This section records the refractive index and effective electron mass calculated for 13 crystals of space group Pm-3m. All values came from PBEsol calculations carried out in Quantum ESPRESSO.

| crystal | long-wavelength refractive index | electron mass (mₑ) |
|---|---|---|
| KAg3Br4 | 2.3 | 0.2 |
| RbAg3Cl4 | 2.1 | 0.3 |
| NaLi3I4 | 2.0 | 0.3 |
| KLi3I4 | 1.9 | 0.3 |
| Na3LiBr4 | 1.7 | 0.3 |
| Rb3LiI4 | 1.8 | 0.4 |
| CsLi3Br4 | 1.7 | 0.4 |
| Rb3NaBr4 | 1.6 | 0.4 |
| K4Cl3F | 1.5 | 0.5 |
| Cs3LiF4 | 1.5 | 0.6 |
| K4HBr3 | 1.6 | 0.8 |
| K4HF3 | 1.5 | 0.9 |
| K4HCl3 | 1.6 | 1.0 |

The 3 crystals that contain fluorine had a mean refractive index of 1.5, compared with 1.8 for the others. The effective electron mass and the refractive index generally moved in opposite directions: a larger effective electron mass mostly went with a lower refractive index. One exception was K4HCl3, whose effective electron mass of 1.0 mₑ was larger than the 0.5 mₑ of K4Cl3F, while its refractive index, 1.6, was higher than that of K4Cl3F, 1.5.